### Effective electron mass and minimum direct gap across crystals of space group R3

This brief covers 12 crystals of space group R3. The effective electron mass and minimum direct gap in the table come from my LDA calculations in GPAW 26.7.0. All calculations start from structures relaxed with PBE. The column for mean atomic mass is derived from each formula, not computed.

| crystal | electron mass (mₑ) | minimum direct gap (eV) | mean atomic mass (u) |
|---|---|---|---|
| Sc2AlGaO6 | 0.6 | 4.4 | 28.3 |
| NaH6SO6F | 0.6 | 4.5 | 11.7 |
| LuTaPb2O6 | 1.1 | 1.7 | 86.6 |
| Li2GeTeO6 | 0.6 | 1.8 | 31.0 |
| NaH6SeO6F | 0.8 | 3.1 | 14.9 |
| Mg2HfSiO6 | 0.6 | 4.7 | 35.1 |
| ZnCdSn2O6 | 0.1 | 1.0 | 51.1 |
| Na2TaNbO6 | 0.7 | 2.6 | 41.6 |
| AlBi3O6 | 1.5 | 2.4 | 75.0 |
| AlGaIn2S6 | 0.1 | 0.6 | 51.9 |
| TaNbH2O6 | 0.7 | 2.9 | 37.2 |
| Mg2ZrSiO6 | 0.9 | 4.6 | 26.4 |

The minimum direct gap is largest for Mg2HfSiO6 and smallest for AlGaIn2S6, at 4.7 eV and 0.6 eV respectively. On the whole, a larger minimum direct gap mostly comes with a lower mean atomic mass here. Compare Mg2HfSiO6 with NaH6SeO6F: Mg2HfSiO6 has the larger minimum direct gap (4.7 eV versus 3.1 eV), but a mean atomic mass (35.1 u) that is higher than that of NaH6SeO6F (14.9 u).